## Crystals that contain oxygen, Poisson's ratio, volume per atom and longitudinal speed of sound

Calculated values, MACE-MPA-0 in MACE: Poisson's ratio, volume per atom and longitudinal speed of sound for 17 crystals that contain oxygen, one row per crystal.

| crystal | Poisson's ratio | volume per atom (Å³) | longitudinal speed of sound (km/s) |
|---|---|---|---|
| HfTi2NbO8 (Cmm2) | 0.2991 | 11.730 | 6.9 |
| ScAlO3 (R3) | 0.2850 | 10.262 | 9.1 |
| SiGePb2O8 (Cmm2) | 0.2833 | 11.579 | 5.8 |
| Ca3ZnO4 (Pm-3m) | 0.2403 | 13.182 | 7.2 |
| Na3PH6O7 (R3) | 0.3090 | 9.582 | 5.5 |
| La2TeSO2 (Aem2) | 0.3368 | 21.499 | 4.5 |
| Al3InO6 (R32) | 0.2791 | 9.754 | 8.4 |
| Be3PbO4 (P-62c) | 0.2949 | 10.726 | 6.1 |
| GaFeBi2O6 (R3) | 0.3048 | 12.853 | 4.3 |
| NiSbO3 (R3) | 0.3299 | 12.171 | 6.0 |
| KScNb2O6 (Amm2) | 0.3237 | 13.495 | 6.8 |
| Ti2SnPbO6 (P4mm) | 0.2646 | 14.563 | 4.5 |
| ScTaGe2O6 (Amm2) | 0.3518 | 13.878 | 4.9 |
| Y4TeSeO4 (Cmmm) | 0.3521 | 18.605 | 4.3 |
| GdLuO3 (P-3m1) | 0.3803 | 13.536 | 4.7 |
| Sr2FeRuO6 (Fm-3m) | 0.3077 | 12.544 | 6.8 |
| Cd2SnO4 (spinel) | 0.3642 | 14.401 | 4.9 |

Of all rows, La2TeSO2 shows the largest volume per atom, at 21.499 Å³. The smallest volume per atom belongs to Na3PH6O7, at 9.582 Å³. I see a tendency for the longitudinal speed of sound to be lower where the volume per atom is larger. Ca3ZnO4 and Na3PH6O7 do not fit the trend: volume per atom 13.182 Å³ against 9.582 Å³, yet longitudinal speed of sound 7.2 km/s against 5.5 km/s, so the longitudinal speed of sound of Ca3ZnO4 is higher. Cd2SnO4 and GaFeBi2O6 also go against the trend. Cd2SnO4 has the larger volume per atom of the two (14.401 Å³ against 12.853 Å³), but its longitudinal speed of sound is higher than that of GaFeBi2O6 (4.9 km/s against 4.3 km/s). Similar volume per atom, different longitudinal speed of sound: Na3PH6O7 has 9.582 Å³ and 5.5 km/s, Al3InO6 has 9.754 Å³ and 8.4 km/s.